Results for crystals of space group P-6m2: band gap, effective hole mass and effective electron mass

Listed below are the band gap, effective hole mass and effective electron mass of 7 crystals of space group P-6m2. The numbers come from calculations with LDA as the method and GPAW as the code. Before these calculations, the crystal structures had been relaxed with PBE+D3(BJ). Mean atomic masses were worked out from the formulas and do not depend on the method of calculation.

| crystal | band gap (eV) | mean atomic mass (u) | hole mass (mₑ) | electron mass (mₑ) |
|---|---|---|---|---|
| B2PN | 0.334 | 17 | 0.10 | 0.28 |
| AlGaB2N4 | 2.147 | 22 | 0.54 | 0.74 |
| Al2SeS | 1.090 | 41 | 0.48 | 0.48 |
| WMoO4 | 0.427 | 57 | 0.47 | 0.65 |
| Ga4Se3S | 0.605 | 68 | 0.20 | 0.13 |
| YPbPI2 | 0.646 | 116 | 0.74 | 1.01 |
| W2TeSe3 | 0.423 | 122 | 1.02 | 0.54 |

Crystals with a larger effective hole mass tend to have a larger effective electron mass as well. W2TeSe3 and AlGaB2N4 go against this tendency: W2TeSe3 has the larger effective hole mass (1.02 mₑ against 0.54 mₑ), yet its effective electron mass is smaller, 0.54 mₑ against 0.74 mₑ.